Computed band gaps of crystals that contain nitrogen

Here are the calculated band gaps for 8 crystals that contain nitrogen, obtained with SCAN in VASP 6.6.1. Structure relaxation was done earlier, with PBE. The mean atomic mass in the table is not a calculated result. It follows from the formula.

| crystal | structure | band gap (eV) | mean atomic mass (u) |
|---|---|---|---|
| Sc4GaIn2N7 | Imm2 | 1.5 | 41.23 |
| Sc2AlGa2N5 | I4mm | 0.8 | 32.64 |
| YAl3N4 | Cm | 2.9 | 28.23 |
| Y3TiN4 | Pm-3m | 0.0 | 46.33 |
| TaCr5N6 | P-6m2 | 0.0 | 43.75 |
| Sc4Al2InN7 | Cm | 1.4 | 31.90 |
| VW2N3 | Pmn2_1 | 0.0 | 76.77 |
| ScAlIn4N6 | Cm | 1.0 | 51.27 |

The band gap and the mean atomic mass mostly run opposite: where the band gap is larger, the mean atomic mass tends to be lower. An exception is ScAlIn4N6: its band gap is larger than that of TaCr5N6 (1.0 eV against 0.0 eV), yet its mean atomic mass is higher (51.27 u against 43.75 u).